Films that contain gallium and their calculated mean nearest-neighbour distance, surface energy and band gap

The table below lists the mean nearest-neighbour distance, surface energy and band gap of 12 films that contain gallium, as calculated with PBEsol in VASP.

| crystal | crystal structure | film | mean nearest-neighbour distance (Å) | surface energy (J/m²) | band gap (eV) |
|---|---|---|---|---|---|
| AlGa2As2P(100) | I-4m2 | 7.9 Å | 2.3892 | 0.772 | 0.998 |
| GaSb(110) | zinc blende | 13.0 Å | 2.6381 | 0.564 | 0.365 |
| Ga3Sb2As(010) | Imm2 | 6.3 Å | 2.5346 | 0.616 | 0.000 |
| Al2Ga3As2P3(100) | Imm2 | 5.9 Å | 2.3693 | 0.888 | 0.223 |
| AlGaSbAs(11-20) | P3m1 | 6.2 Å | 2.4879 | 0.596 | 0.380 |
| Ga2InAu2(0001) | P6_3/mmc | 12.8 Å | 2.6183 | 0.811 | 0.000 |
| YAl2GaN4(010) | C2/m | 6.1 Å | 1.9122 | 1.944 | 1.023 |
| GaIn2(010) | Fmmm | 11.9 Å | 2.9919 | 0.470 | 0.000 |
| Al2GaP2N(100) | Imm2 | 3.6 Å | 2.0754 | 0.809 | 1.227 |
| GaInSb2(100) | Pmn2_1 | 6.7 Å | 2.6874 | 0.433 | 0.519 |
| Al2Ga3Sb4As(010) | Cm | 6.4 Å | 2.5751 | 0.627 | 0.000 |
| GaPd2Sb(100) | Pmn2_1 | 7.5 Å | 2.5159 | 1.149 | 0.000 |

The largest mean nearest-neighbour distance in this set belongs to GaIn2(010) (2.9919 Å), and the smallest mean nearest-neighbour distance belongs to YAl2GaN4(010) (1.9122 Å). The two properties tend to move in opposite directions: where the mean nearest-neighbour distance is larger, the surface energy is usually lower. The tendency does not hold for Ga2InAu2(0001) and AlGaSbAs(11-20). Here the crystal with the larger mean nearest-neighbour distance is Ga2InAu2(0001) (2.6183 Å against 2.4879 Å), but the surface energy of Ga2InAu2(0001) (0.811 J/m²) is higher than that of AlGaSbAs(11-20) (0.596 J/m²).